### Data for crystals of space group Pmm2 that contain antimony: density of states near the Fermi level and formation energy

The 6 crystals of space group Pmm2 that contain antimony below are listed with their density of states near the Fermi level and formation energy, computed by LDA in VASP. The mean atomic mass is not a calculated result. It follows from the chemical formula.

<table>
<tr><th>crystal</th><th>DOS within 0.2 eV of the Fermi level (states/eV per atom)</th><th>mean atomic mass (u)</th><th>formation energy (eV/atom)</th></tr>
<tr><td>Ru2SbS</td><td>0.54</td><td>89.0</td><td>-0.07</td></tr>
<tr><td>In3Cu3Sb2</td><td>0.43</td><td>97.3</td><td>0.12</td></tr>
<tr><td>Cu3Pd3Sb2</td><td>0.38</td><td>94.2</td><td>-0.21</td></tr>
<tr><td>Ni3Cu3Sb2</td><td>0.52</td><td>76.3</td><td>-0.06</td></tr>
<tr><td>Cu3Au3Sb2</td><td>0.34</td><td>128.1</td><td>0.08</td></tr>
<tr><td>Cu3Ag3Sb2</td><td>0.27</td><td>94.7</td><td>0.12</td></tr>
</table>

- A higher density of states near the Fermi level mostly goes with a lower mean atomic mass in these crystals.
- An exception is Ru2SbS: its density of states near the Fermi level is higher than that of Ni3Cu3Sb2 (0.54 states/eV per atom against 0.52 states/eV per atom), yet its mean atomic mass is higher (89.0 u against 76.3 u).
- The density of states near the Fermi level ranges from 0.27 states/eV per atom for Cu3Ag3Sb2 to 0.54 states/eV per atom for Ru2SbS.